Listed below are the outward shift of the neighbours, maximum shift of a host atom and defect formation energy of 9 point defects in crystals that contain germanium, each computed at the PET-MAD-S 1.6 level with UPET 0.3.1.

| crystal | crystal structure | defect | mean outward shift of neighbours (Å) | max. shift of a host atom (Å) | defect formation energy (eV) |
|---|---|---|---|---|---|
| Si3Ge4 | R3m | Ge-on-Si antisite (site 6 of 6), cell of 42 atoms | 0.04 | 0.05 | -0.009 |
| Ge3SnTe2Se2 | Pm | Sn-on-Te antisite (6-fold site), cell of 32 atoms | -0.09 | 0.32 | 1.572 |
| Si3Ge2Sn3C4 | Cm | Ge-on-Sn antisite (next to 4 C), cell of 36 atoms | -0.05 | 0.10 | 0.810 |
| W4Si7Ge | Amm2 | W vacancy (next to 3 Ge and 7 Si), cell of 35 atoms | -0.02 | 0.21 | 2.775 |
| GeSb2Te4 | – | Te vacancy (next to 6 Sb), sheet, cell of 27 atoms | -0.19 | 0.42 | 1.567 |
| Si2Ge | P3m1 | Si-on-Ge antisite (site 2 of 4), cell of 48 atoms | -0.04 | 0.04 | -0.023 |
| Si7Ge | P-43m | Ge-on-Si antisite (next to 1 Ge and 3 Si), cell of 32 atoms | 0.04 | 0.04 | -0.012 |
| Si2Ge2SnC | P3m1 | Si-on-Ge antisite (next to 4 Si), cell of 24 atoms | -0.03 | 0.03 | -0.032 |
| Si3Ge | P3m1 | Ge-on-Si antisite (next to 1 Ge and 3 Si), −1.5% biaxial strain in the (0001) plane, cell of 36 atoms | 0.04 | 0.04 | -0.086 |

When the crystals were compared pairwise, the one with the larger maximum shift of a host atom usually also had the higher defect formation energy. For the Te vacancy in GeSb2Te4 and the W vacancy in W4Si7Ge, the relation was reversed: the Te vacancy in GeSb2Te4 had the larger maximum shift of a host atom (0.42 Å, compared with 0.21 Å), yet its defect formation energy (1.567 eV) was lower than that of the W vacancy in W4Si7Ge (2.775 eV). Among these crystals, the defect formation energy reached its maximum of 2.775 eV for the W vacancy in W4Si7Ge and its minimum of -0.086 eV for the Ge-on-Si antisite in Si3Ge.

All defects were neutral, and their energies refer to atoms exchanged with the pure elements.